This table brings together the formation energy, density, band gap and mean nearest-neighbour distance of 6 crystals that contain lead. The numbers come from calculations with PBEsol in VASP 6.6.1. With PBEsol, calculated band gaps tend to come out smaller than measured values.

| crystal | structure | formation energy (eV/atom) | density (g/cm³) | band gap (eV) | mean nearest-neighbour distance (Å) |
|---|---|---|---|---|---|
| HfSn2Pb3O9 | Cmmm | -1.8613 | 9.6 | 2.59 | 2.18 |
| SrSn2PbO6 | Fm-3m | -1.8831 | 7.7 | 1.36 | 2.20 |
| Si5Pb | P3m1 | 0.2352 | 4.2 | 0.00 | 2.39 |
| ZnCdCu4Pb2Te8 | Amm2 | -0.1194 | 6.6 | 0.00 | 2.62 |
| La2Zn6SiPb3 | P-6m2 | -0.0417 | 8.3 | 0.00 | 2.81 |
| Cs2CdPbBr3Cl3 | R3m | -1.4637 | 4.5 | 2.02 | 2.91 |

HfSn2Pb3O9 and SrSn2PbO6 have nearly the same formation energy (-1.8613 eV/atom and -1.8831 eV/atom), but their values of band gap differ clearly: 2.59 eV against 1.36 eV. There is a general tendency for a higher formation energy to come with a smaller band gap, with some exceptions. Not every crystal fits, though. HfSn2Pb3O9 has a formation energy of -1.8613 eV/atom against -1.8831 eV/atom for SrSn2PbO6, but its band gap, at 2.59 eV, is larger than the 1.36 eV of SrSn2PbO6.